Results: mean nearest-neighbour distance, density and minimum direct gap for crystals that contain nitrogen

This table holds the mean nearest-neighbour distance, density and minimum direct gap of 7 crystals that contain nitrogen, calculated with WC in SIESTA 5.4.2.

```
crystal,structure,mean nearest-neighbour distance (Å),density (g/cm³),minimum direct gap (eV)
Li4HN,I4_1/a,1.927,1.2,2.27
CaCN2,R-3m,1.552,2.3,4.24
CaMgHN,I-4m2,2.251,2.5,1.83
ZnAl6SiN8,Pm,1.853,3.6,2.82
Sc2GaN3,I4/mmm,2.169,5.2,0.40
ScAlGaInN4,P2/m,2.146,6.1,0.96
GaIn2N3,Immm,2.221,8.0,0.20
```

As a rule in this table, a larger minimum direct gap goes together with a lower density. One pair that does not fit is CaCN2 (minimum direct gap 4.24 eV, density 2.3 g/cm³) and Li4HN (minimum direct gap 2.27 eV, density 1.2 g/cm³). The minimum direct gap of CaCN2 is larger, and still its density is higher. Mean density: 6.4 g/cm³ for the 3 crystals that contain gallium, 2.4 g/cm³ for the others. The density ranges from 1.2 g/cm³ for Li4HN to 8.0 g/cm³ for GaIn2N3.